Calculated longitudinal speed of sound and effective hole mass of crystals of space group Pmm2

The table lists the longitudinal speed of sound and effective hole mass of 11 crystals of space group Pmm2, all calculated with PBE in VASP 6.6.1.

```
crystal      longitudinal speed of sound (km/s)  hole mass (mₑ)
Al3BAs2P2                                   6.9            0.29
Al5GaAs3P3                                  6.4            0.26
AlGaIn2P4                                   5.5            0.20
AlGaInAsP2                                  5.4            0.19
Al2SbAs                                     5.1            0.29
Al3InSb2AsP                                 4.9            0.15
Sr2Li2AsP                                   4.7            0.55
Al2GaInSb4                                  4.1            0.06
Mg3CdTe3S                                   3.8            0.56
MgPbSeS                                     3.5            0.34
Cd4Te2SeS                                   3.4            0.14
```

No crystal in the table had a longitudinal speed of sound above that of Al3BAs2P2, which was 6.9 km/s, or below that of Cd4Te2SeS, which was 3.4 km/s. In this set of crystals, the effective hole mass gave no clear indication of the longitudinal speed of sound.